# Table of volume per atom, band gap and density for crystals of space group R-3m that contain fluorine

The table below lists the volume per atom, band gap and density I have calculated so far for 11 crystals of space group R-3m that contain fluorine, using PBEsol in GPAW 26.7.0. Mean atomic masses follow from the formulas alone. They are not output of the calculations.

```
crystal      mean atomic mass (u)  volume per atom (Å³)  band gap (eV)  density (g/cm³)
Na4MnSiF12                  22.39                12.157          2.511            3.058
ScCuF4                      30.75                11.547          0.666            4.422
KYF4                        34.00                15.570          7.234            3.626
CaCdF4                      38.08                13.138          4.327            4.813
BaMgF4                      39.60                14.720          5.333            4.468
YOF                         41.30                12.752          4.978            5.378
SrCdF4                      46.00                14.409          4.079            5.302
BaZnF4                      46.45                14.820          3.725            5.205
YSF                         46.65                18.865          3.030            4.107
Cs4MnNi3F12                 49.53                15.917          0.712            5.167
YSeF                        62.29                21.103          2.640            4.902
```

- KYF4 comes out with the largest band gap in the table, 7.234 eV, while the smallest band gap, 0.666 eV, belongs to ScCuF4.
- I looked for a trend between mean atomic mass and band gap but found none that is clear in these data.
- For the series YOF 4.978 eV, YSF 3.030 eV, YSeF 2.640 eV, in which a single element moves down its group, each step gives a smaller value of band gap.

Band gaps calculated with PBEsol are usually smaller than measured ones.